**Table of maximum atomic spin moment and volume per atom for crystals that contain dysprosium**

This table holds maximum atomic spin moment and volume per atom for 6 crystals that contain dysprosium, each obtained from PBEsol calculations run in VASP.

| crystal | max. spin moment of an atom (μB) | volume per atom (Å³) |
|---|---|---|
| DyAuSn (P6_3mc) | 4.6 | 22.95 |
| DyMg (CsCl type) | 4.6 | 26.81 |
| LiDyPd4 (F-43m) | 4.7 | 17.18 |
| DyRh3C (Pm-3m) | 4.8 | 13.99 |
| NaDyPd6O8 (Pm-3) | 4.8 | 11.70 |
| DyNbO4 (I4_1/amd) | 4.8 | 14.42 |

A larger volume per atom tends to go with a smaller maximum atomic spin moment in this set.